**Computed mean nearest-neighbour distance, formation energy and density in a set of crystals that contain carbon**

For 12 crystals that contain carbon, the mean nearest-neighbour distance, formation energy and density were calculated with PBE, using the unnamed code. The results are given in the following table. Mean atomic masses follow from the formulas alone and are not part of the computed results.

| crystal | structure | mean nearest-neighbour distance (Å) | formation energy (eV/atom) | mean atomic mass (u) | density (g/cm³) |
|---|---|---|---|---|---|
| SnP2H5CI3 | Amm2 | 1.853 | 0.0091 | 48 | 2.936 |
| TiSiC2 | P3m1 | 1.946 | -0.1771 | 25 | 3.508 |
| LiCuB2C2 | P-3m1 | 1.857 | -0.0756 | 19 | 4.055 |
| Sr6TeCN2 | P4/mmm | 2.741 | -0.3444 | 69 | 4.370 |
| YNiC2 | Amm2 | 1.830 | -0.4133 | 43 | 5.817 |
| V3C2 | Pnma | 2.069 | -0.5122 | 35 | 6.104 |
| HfMoSi2C4 | P3m1 | 1.952 | 0.0576 | 47 | 6.294 |
| ZrNbC2 | P4/mmm | 2.290 | -0.7626 | 52 | 7.147 |
| LaNbInC | P6_3mc | 2.530 | -0.2890 | 90 | 7.407 |
| Ta2WSi3C6 | P3m1 | 1.967 | 0.0919 | 59 | 7.967 |
| Ta3WMoC5 | Imm2 | 2.209 | -0.3326 | 88 | 13.439 |
| CoIr3C | P4/mmm | 2.150 | 0.4697 | 130 | 16.974 |

The data show that a higher mean atomic mass is usually found alongside a higher density. Against the tendency, V3C2 shows a higher density than SnP2H5CI3 (6.104 g/cm³ against 2.936 g/cm³) together with a lower mean atomic mass (35 u against 48 u).

Comparing SnP2H5CI3 with V3C2: the mean atomic mass is higher for SnP2H5CI3, but so is the volume per atom, 27.26 Å³ against 9.62 Å³. With density given by mass over volume per atom, the greater volume makes SnP2H5CI3 the less dense of the two. Among these crystals the density is highest for CoIr3C (16.974 g/cm³) and lowest for SnP2H5CI3 (2.936 g/cm³).